# Mean nearest-neighbour distance and surface energy across films with (001) faces that contain nitrogen

The table below lists mean nearest-neighbour distance and surface energy for 9 films with (001) faces that contain nitrogen. These are calculated values, obtained with PET-OMat-S using UPET 0.3.1.

| crystal | crystal structure | film | mean nearest-neighbour distance (Å) | surface energy (J/m²) |
|---|---|---|---|---|
| InN(001) | rock salt | 9.3 Å | 2.3286 | 0.7 |
| ZrHfN2(001) | I4_1/amd | 9.0 Å | 2.2078 | 1.2 |
| HfN(001) | rock salt | 9.0 Å | 2.1964 | 1.1 |
| HfNb2CN2(001) | Immm | 14.1 Å | 2.1827 | 1.8 |
| ScAlN2(001) | I4_1/amd | 8.4 Å | 2.0557 | 1.4 |
| TiN(001) | rock salt | 8.4 Å | 2.0553 | 1.1 |
| AlN(001) | rock salt | 8.1 Å | 2.0199 | 1.3 |
| Ta3N5(001) | Cmcm | 15.4 Å | 1.9747 | 1.6 |
| SiN2(001) | Pa-3 | 4.4 Å | 1.5991 | 2.0 |

At the top end of the surface energy column sits SiN2(001) with 2.0 J/m². At the bottom end sits InN(001) with 0.7 J/m². On the whole, the surface energy goes down as the mean nearest-neighbour distance goes up: where the mean nearest-neighbour distance is larger, the surface energy is usually lower.

The trend does not hold everywhere. HfNb2CN2(001) has a larger mean nearest-neighbour distance than AlN(001) (2.1827 Å vs. 2.0199 Å), and still its surface energy (1.8 J/m²) is higher than that of AlN(001) (1.3 J/m²). Compare HfN(001) with HfNb2CN2(001): the mean nearest-neighbour distance is 2.1964 Å versus 2.1827 Å, nearly equal, but the surface energy is 1.1 J/m² versus 1.8 J/m².